**Table of Fermi velocity and density of states near the Fermi level for crystals of two elements**

For 15 crystals of two elements, the Fermi velocity and density of states near the Fermi level were calculated with WC, using FLEUR MaX-R8.1, and are listed below. Structural relaxation was done in advance, with PBEsol. The mean atomic mass requires no calculation. It is fixed by the formula.

| crystal | mean Fermi velocity (×10⁵ m/s) | DOS within 0.2 eV of the Fermi level (states/eV per atom) | mean atomic mass (u) |
|---|---|---|---|
| NiRu2 (I4/mmm) | 3.8 | 1.2 | 86.94 |
| NbRu (P4/mmm) | 4.7 | 1.2 | 96.99 |
| LaZn2 (P6/mmm) | 4.0 | 0.8 | 89.89 |
| LaPd (Cmcm) | 4.9 | 0.8 | 122.66 |
| CrB (Cmcm) | 3.4 | 0.7 | 31.40 |
| GaCo (CsCl type) | 2.6 | 0.6 | 64.33 |
| CaHg (CsCl type) | 7.6 | 0.6 | 120.33 |
| MnBi (NiAs type) | 5.3 | 0.5 | 131.96 |
| PdSb (NiAs type) | 7.6 | 0.5 | 114.09 |
| AlNi (R-3m) | 6.4 | 0.4 | 42.84 |
| NbB2 (P6/mmm) | 8.3 | 0.3 | 38.18 |
| CuAu (P4/mmm) | 10.8 | 0.3 | 130.26 |
| HfN (rock salt) | 11.0 | 0.3 | 96.25 |
| BeTe (NiAs type) | 5.8 | 0.2 | 68.31 |
| YBi (rock salt) | 7.4 | 0.2 | 148.94 |

As a tendency, the crystals with the higher Fermi velocities have the lower densities of states near the Fermi level. The tendency does not hold for NbRu compared with GaCo. Although the Fermi velocity of NbRu is higher, at 4.7 ×10⁵ m/s against 2.6 ×10⁵ m/s, its density of states near the Fermi level of 1.2 states/eV per atom is higher than the 0.6 states/eV per atom of GaCo.